The table lists the maximum gap near the Fermi level and maximum atomic spin moment of 14 point defects in crystals that contain oxygen, as calculated with PBE in VASP 6.6.1.

| crystal | crystal structure | defect | max. gap near the Fermi level (eV) | max. spin moment of an atom (μB) |
|---|---|---|---|---|
| CuScO2 | P6_3/mmc | Cu-on-Sc antisite, cell of 32 atoms | 1.96 | 0.709 |
| BaZrO3 | Cmmm | 8.33% N, +0.8% biaxial strain in the (110) plane | 2.01 | 0.466 |
| TaNbAl2N4O2 | P1 | 12.5% C | 1.33 | 0.330 |
| La2AlGaO6 | R-3 | Pb-doped, cell of 40 atoms | 2.08 | 0.279 |
| Li2TiWO6 | R3 | Li-on-Ti antisite, cell of 40 atoms | 2.31 | 0.599 |
| Mg2TiO4 | spinel | Mg vacancy, cell of 27 atoms | 4.01 | 0.278 |
| MgZnO2 | R3m | 25% Li, +0.8% biaxial strain in the (0001) plane | 1.80 | 0.218 |
| HfSn3O8 | Pmmm | Sn vacancy (site 3 of 3), cell of 23 atoms | 1.47 | 0.510 |
| Li4H3BrO3 | P2_1/m | 6.25% Co | 2.34 | 1.799 |
| YAlO3 | P3m1 | 4.76% N | 1.84 | 0.484 |
| Y2O3 | P-3m1 | Y vacancy, +1% biaxial strain in the (0001) plane, cell of 29 atoms | 4.25 | 0.291 |
| LaYNb2O8 | C2 | Nb vacancy (site 1 of 2), cell of 23 atoms | 2.50 | 0.815 |
| LaAgO2 | R-3m | O interstitial, cell of 29 atoms | 1.80 | 0.645 |
| Fe2PbAs2H2O10 | C2/m | 25% Pt | 0.25 | 3.962 |

No clear relation between maximum atomic spin moment and maximum gap near the Fermi level is seen in this table. For the Y vacancy in Y2O3, a maximum gap near the Fermi level of 4.25 eV is calculated, which is the largest in the table. The smallest maximum gap near the Fermi level is that of Fe2PbAs2H2O10 with 25% Pt, 0.25 eV.